Computed exciton binding energy and refractive index at 589 nm with excitons for crystals of space group I-4

We calculated the exciton binding energy and refractive index at 589 nm with excitons of 9 crystals of space group I-4 with HSE06+BSE, using VASP 6.6.1, and list them in the following table. The geometries come from a prior relaxation with r2SCAN.

```
crystal    binding energy of the lowest direct exciton (eV)  refractive index at 589 nm, with excitons
Li2BeSnS4                                              0.36                                      2.420
Na2BeSnS4                                              0.37                                      2.404
AlPS4                                                  0.58                                      2.401
YScV2O8                                                1.08                                      2.333
Zr2TiGeO8                                              0.71                                      2.315
YScNb2O8                                               0.71                                      2.295
Zr2GeSnO8                                              0.58                                      2.223
Zr2SiGeO8                                              0.76                                      2.150
AlPO4                                                  1.52                                      1.481
```

The exciton binding energy is largest for AlPO4, at 1.52 eV, and smallest for Li2BeSnS4, at 0.36 eV. In most cases, the higher the refractive index at 589 nm with excitons, the smaller the exciton binding energy.

Exceptions exist. One is YScV2O8, whose refractive index at 589 nm with excitons of 2.333 is higher than the 2.223 of Zr2GeSnO8, while its exciton binding energy of 1.08 eV is larger than the 0.58 eV of Zr2GeSnO8. A mean exciton binding energy of 0.44 eV holds for the 3 crystals that contain sulfur, compared with 0.89 eV for the remaining ones. These results do not establish that every crystal listed can be made. Some exist only as computed structures.